Listed below are the minimum direct gaps of 11 crystals of three elements, as calculated with MGGAC in VASP 6.6.1. These calculations start from structures that had already been relaxed with r2SCAN+D3(BJ). The column for mean atomic mass comes straight from the formula of each crystal, not from the calculations.

| crystal | mean atomic mass (u) | minimum direct gap (eV) |
|---|---|---|
| AlPS4 (I222) | 31.0 | 3.5 |
| H8C16O3 (P2_12_12_1) | 9.2 | 3.3 |
| H8Se3C16 (P2_12_12_1) | 16.2 | 3.1 |
| InPS4 (I222) | 45.7 | 3.0 |
| BPS4 (I222) | 28.3 | 3.0 |
| Te3H8C16 (P2_12_12_1) | 21.6 | 2.5 |
| SnSeS (P2/m) | 76.6 | 1.9 |
| SiSeS (P2/m) | 46.4 | 1.7 |
| ZrSeS (P2/m) | 67.4 | 1.3 |
| GeSeS (P2/m) | 61.2 | 0.9 |
| Sb2Te2Se (P-1) | 115.5 | 0.6 |

Crystals with a higher mean atomic mass mostly have a smaller minimum direct gap, though not every pair follows this. Not every pair follows this. AlPS4 has a higher mean atomic mass than H8Se3C16, 31.0 u against 16.2 u, yet its minimum direct gap is larger: 3.5 eV against 3.1 eV.

For the crystals that contain selenium, 6 in number, the mean minimum direct gap is 1.6 eV. The rest come to 3.1 eV. In the series SiSeS 1.7 eV, GeSeS 0.9 eV, SnSeS 1.9 eV, only one element changes, moving down its group, and the minimum direct gap goes up at some steps and down at others. For InPS4 the mean atomic mass is 45.7 u, for SiSeS it is 46.4 u, almost the same. The minimum direct gap differs clearly, with 3.0 eV for InPS4 and 1.7 eV for SiSeS.